## Calculation results for crystals that contain oxygen, Fermi velocity and density

Below are 13 crystals that contain oxygen. For each, the Fermi velocity and density were calculated. The calculations used PBE in CP2K.

```
crystal     structure  mean Fermi velocity (×10⁵ m/s)  density (g/cm³)
MgO2         fluorite                            3.77             2.98
CuAgO    half-Heusler                            1.24             7.41
IrO2         fluorite                            4.60            12.31
ZnSnO2         P4/mmm                            6.13             6.40
VWCO              R3m                            4.20            10.28
MnO          P4_2/mmc                            3.11             4.91
MnCdO2           R-3m                            2.35             6.65
AlHgO2           R-3m                            3.42             8.85
YCuTeO           P3m1                            2.84             5.69
LiVSO            P3m1                            2.42             3.78
CaCuO2         P4/mmm                            6.52             4.60
NbVCO            P3m1                            2.92             6.94
Hf2CO           P-3m1                            3.68            13.16
```

CaCuO2 has the highest Fermi velocity in the table, at 6.52 ×10⁵ m/s. CuAgO has the lowest, at 1.24 ×10⁵ m/s. Sorting by the Fermi velocity does not sort the density in any clear way.